Computed volume per atom, minimum optical phonon frequency and minimum direct gap of crystals of three elements

For 18 crystals of three elements, the following table gives the volume per atom, minimum optical phonon frequency and minimum direct gap. These values come from calculations with rVV10, carried out in the unnamed code. Mean atomic mass is included for comparison, but it comes from the formula and not from the calculations.

```
crystal   structure  volume per atom (Å³)  min. optical phonon at Γ (cm⁻¹)  mean atomic mass (u)  minimum direct gap (eV)
H8C14N         C2/c                  9.99                             31.6                  8.27                    1.515
H8SeC13        P2/c                 10.63                             17.0                 11.05                    2.269
AgNO2          Imm2                 13.64                             48.8                 38.47                    1.615
ZnGeO2         P4mm                 15.18                            -36.6                 42.50                    1.932
GeSnO2         P4mm                 16.80                             40.0                 55.83                    2.102
Ge7SnO8          Cm                 17.10                             33.2                 47.19                    1.511
W2TeSe3        P3m1                 22.59                             20.9                122.03                    1.017
MoTeSe        P-6m2                 23.82                             23.5                100.84                    0.476
GeSnS2         P4mm                 24.60                            -89.2                 63.86                    0.695
InBiS3          R3m                 24.94                             42.5                 84.00                    1.030
WMoTe4         Pmmn                 26.61                             21.8                131.70                    0.832
ZrSnSe4       P-3m1                 26.64                             22.4                 87.64                    0.833
WMoTe4           Cm                 26.73                             68.3                131.70                    0.967
MgSc2Se4       R-3m                 27.98                             24.6                 61.44                    1.813
SbTeS2           P1                 28.36                             40.2                 78.37                    0.340
BiTeS2           C2                 30.56                             30.9                100.17                    0.540
AsTeI          P3m1                 32.87                             64.0                109.81                    0.963
AlSnTe3       P-31m                 33.29                             20.7                105.70                    0.419
```

The table suggests that the volume per atom runs against the minimum direct gap, so that a larger minimum direct gap generally goes along with a smaller volume per atom. MgSc2Se4 and MoTeSe run against this tendency. MgSc2Se4 has the larger minimum direct gap (1.813 eV against 0.476 eV), while its volume per atom of 27.98 Å³ is larger than the 23.82 Å³ of MoTeSe.

The 8 crystals that contain tellurium have a mean minimum direct gap of 0.694 eV, compared with 1.531 eV for the remaining ones. Of all the crystals in the table, H8SeC13 has the largest minimum direct gap, at 2.269 eV, whereas SbTeS2 has the smallest minimum direct gap, at 0.340 eV. Negative entries in this table of phonon frequencies stand for imaginary frequencies, and their presence shows that the structure is not stable in this form.